**Crystals that contain tin, longitudinal speed of sound and elastic constant C44**

I calculated the longitudinal speed of sound and elastic constant C44 of 16 crystals that contain tin with CHGNet 0.3.0, using the chgnet package, and collected the results in the table below. Unlike the other columns, the mean atomic mass needs no calculation beyond the formula.

```json
[
  {"crystal": "KLaSn2O6 (P4/mmm)", "longitudinal speed of sound (km/s)": 6.10, "mean atomic mass (u)": 51.14, "C44 (GPa)": 58},
  {"crystal": "CaSnO3 (cubic perovskite)", "longitudinal speed of sound (km/s)": 7.40, "mean atomic mass (u)": 41.36, "C44 (GPa)": 53},
  {"crystal": "SnPbO3 (cubic perovskite)", "longitudinal speed of sound (km/s)": 4.88, "mean atomic mass (u)": 74.78, "C44 (GPa)": 48},
  {"crystal": "Fe3Sn (Cu3Au type)", "longitudinal speed of sound (km/s)": 4.16, "mean atomic mass (u)": 71.56, "C44 (GPa)": 41},
  {"crystal": "WSn3Pb3O12 (R3)", "longitudinal speed of sound (km/s)": 4.21, "mean atomic mass (u)": 71.24, "C44 (GPa)": 41},
  {"crystal": "MgSnO3 (cubic perovskite)", "longitudinal speed of sound (km/s)": 7.42, "mean atomic mass (u)": 38.20, "C44 (GPa)": 37},
  {"crystal": "SnSO (P2_13)", "longitudinal speed of sound (km/s)": 5.18, "mean atomic mass (u)": 55.59, "C44 (GPa)": 36},
  {"crystal": "AgSn2SbO6 (R3)", "longitudinal speed of sound (km/s)": 4.20, "mean atomic mass (u)": 56.30, "C44 (GPa)": 21},
  {"crystal": "ZnSnN2 (P3m1)", "longitudinal speed of sound (km/s)": 4.66, "mean atomic mass (u)": 53.03, "C44 (GPa)": 19},
  {"crystal": "Pt3Sn (Cu3Au type)", "longitudinal speed of sound (km/s)": 3.78, "mean atomic mass (u)": 175.99, "C44 (GPa)": 14},
  {"crystal": "Rb2SnF6 (P-3m1)", "longitudinal speed of sound (km/s)": 2.72, "mean atomic mass (u)": 44.85, "C44 (GPa)": 8},
  {"crystal": "CsSnF3 (cubic perovskite)", "longitudinal speed of sound (km/s)": 3.05, "mean atomic mass (u)": 61.72, "C44 (GPa)": 7},
  {"crystal": "Mg2Sn (antifluorite)", "longitudinal speed of sound (km/s)": 3.54, "mean atomic mass (u)": 55.77, "C44 (GPa)": 4},
  {"crystal": "IrSn2 (fluorite)", "longitudinal speed of sound (km/s)": 3.30, "mean atomic mass (u)": 143.21, "C44 (GPa)": 2},
  {"crystal": "SnSe (rock salt)", "longitudinal speed of sound (km/s)": 2.91, "mean atomic mass (u)": 98.84, "C44 (GPa)": 2},
  {"crystal": "PtSn2 (fluorite)", "longitudinal speed of sound (km/s)": 3.08, "mean atomic mass (u)": 144.17, "C44 (GPa)": 1}
]
```

Crystals with a higher longitudinal speed of sound mostly have a higher elastic constant C44 as well. IrSn2 has a higher longitudinal speed of sound than Rb2SnF6 (3.30 km/s against 2.72 km/s), yet its elastic constant C44 is lower (2 GPa against 8 GPa). MgSnO3 is a further exception when compared with SnPbO3. Its longitudinal speed of sound of 7.42 km/s is higher than the 4.88 km/s of SnPbO3, and still its elastic constant C44 of 37 GPa is lower than the 48 GPa of SnPbO3. For the 7 crystals that contain oxygen, the elastic constant C44 averages 42 GPa, against 11 GPa for the remaining ones. The elastic constant C44 is highest for KLaSn2O6, at 58 GPa, and lowest for PtSn2, at 1 GPa.